**Crystals that contain antimony: computed minimum direct gaps**

For 7 crystals that contain antimony, the minimum direct gaps were computed with G0W0@PBE in VASP. The table shows them. Structure relaxation was done earlier, with PBEsol. Unlike the other columns, the mean atomic mass follows directly from the formula.

\begin{tabular}{lrr}
\hline
crystal & mean atomic mass (u) & minimum direct gap (eV) \\
\hline
Li3Sb (Fm-3m) & 35.65 & 3.2 \\
Na2NbSbO6 (P4/mmm) & 35.66 & 3.3 \\
TaSbO5 (Pm) & 54.67 & 3.7 \\
KBeSb (P6\_3/mmc) & 56.62 & 1.9 \\
Al3Sb2As (P3m1) & 66.56 & 1.1 \\
Al2GaSb3 (Imm2) & 81.49 & 1.6 \\
BaLiSb (P6\_3/mmc) & 88.68 & 1.3 \\
\hline
\end{tabular}

The mean atomic mass and the minimum direct gap mostly run opposite: where the mean atomic mass is higher, the minimum direct gap tends to be smaller. Compare TaSbO5 with Li3Sb: mean atomic mass 54.67 u against 35.65 u, minimum direct gap 3.7 eV against 3.2 eV. The mean atomic mass of TaSbO5 is higher, and still its minimum direct gap is larger. TaSbO5 has the largest minimum direct gap in the table (3.7 eV). The smallest minimum direct gap belongs to Al3Sb2As (1.1 eV).